### Table of mean nearest-neighbour distances for crystals of three elements

We look at 8 crystals of three elements in this table. The mean nearest-neighbour distances were calculated with AM05, using VASP 6.6.1. The mean atomic mass is not a calculated result. It follows from the formula.

| crystal | mean atomic mass (u) | mean nearest-neighbour distance (Å) |
|---|---|---|
| ScAuGe (half-Heusler) | 105 | 2.6829 |
| In2AsP (P3m1) | 84 | 2.5766 |
| SiGe2Sn (P-4m2) | 73 | 2.4920 |
| Al2NiRu (P4/mmm) | 53 | 2.5333 |
| YAlO3 (R-3c) | 33 | 1.9569 |
| ScVO4 (I4_1/amd) | 27 | 1.7803 |
| LiPN2 (I-42d) | 16 | 1.7546 |
| BNO4 (I-4) | 15 | 1.3942 |

The largest mean nearest-neighbour distance belongs to ScAuGe (2.6829 Å). The smallest mean nearest-neighbour distance belongs to BNO4 (1.3942 Å). Crystals with a higher mean atomic mass tend to have a larger mean nearest-neighbour distance as well. Take SiGe2Sn and Al2NiRu. The mean atomic mass of SiGe2Sn is higher, 73 u against 53 u. But its mean nearest-neighbour distance is smaller, 2.4920 Å against 2.5333 Å.